### Mean nearest-neighbour distance, ionisation energy and minimum direct gap of sheets that contain gallium from calculation

For 6 sheets that contain gallium, the mean nearest-neighbour distance, ionisation energy and minimum direct gap listed here were calculated with r2SCAN+rVV10, using the unnamed code.

```
crystal,form,mean nearest-neighbour distance (Å),ionisation energy (eV),minimum direct gap (eV)
GaIn5Te6,single layer,2.7522,5.64,1.86
Ga3SeS2,2 layers,2.3522,5.96,2.33
AlGa2N3,2 layers,1.8357,5.65,2.62
Li3Ga2InS6,single layer,2.3472,7.25,2.89
Li3ScGa2S6,single layer,2.3404,7.23,2.94
Li3AlGa2S6,single layer,2.3202,7.31,3.24
```

- Where the mean nearest-neighbour distance is larger, the minimum direct gap is usually smaller.
- One exception is Li3ScGa2S6: its mean nearest-neighbour distance is larger than that of AlGa2N3 (2.3404 Å against 1.8357 Å), yet its minimum direct gap, 2.94 eV, is larger than that of AlGa2N3, 2.62 eV.
- Between AlGa2N3 and GaIn5Te6 lies the full spread in mean nearest-neighbour distance, from 1.8357 Å to 2.7522 Å.